# Results for crystals of space group P4/mmm: calculated elastic constant C13 and mean nearest-neighbour distance

The 19 crystals of space group P4/mmm considered here were each calculated with MACE-MPA-0+D3(BJ), using MACE 0.3.16, and their elastic constant C13 and mean nearest-neighbour distance are collected in the table.

```
crystal     C13 (GPa)  mean nearest-neighbour distance (Å)
CsRbPb2Br6       7.69                                 3.20
CsSnBr2Cl        7.91                                 3.07
K2SrH2Br2       −2.28                                 2.79
K2CdH2Br2       −0.63                                 2.59
TiPbTeO2        −8.22                                 2.34
Ba2YBiO6        49.74                                 2.31
Ce3ZrO8        107.52                                 2.31
BaTiSO2         49.83                                 2.28
Sr2ZrPbO6       68.48                                 2.26
Ba2YTaO6        70.70                                 2.23
BaCaSn2O6       79.39                                 2.21
KLaHfSnO6       99.33                                 2.20
Na2TaNbO6       76.13                                 2.15
Sr2HfTiO6       90.07                                 2.14
LaTi2AgO6      145.42                                 2.09
LaYAl2O6       122.97                                 2.02
BaHfAl2O6      109.12                                 2.00
ZrAl2PbO6      105.87                                 1.99
BaTiAl2O6      100.60                                 1.99
```

TiPbTeO2 and Ce3ZrO8 have nearly the same mean nearest-neighbour distance (2.34 Å and 2.31 Å), yet their elastic constant C13 values differ clearly, at −8.22 GPa against 107.52 GPa. An inverse relation between mean nearest-neighbour distance and elastic constant C13 is apparent. Crystals whose mean nearest-neighbour distance is larger generally have a lower elastic constant C13, though not in every case. Ce3ZrO8 and Na2TaNbO6 go against this tendency. Ce3ZrO8 has the larger mean nearest-neighbour distance of the two (2.31 Å against 2.15 Å). Yet its elastic constant C13 is higher: 107.52 GPa against 76.13 GPa.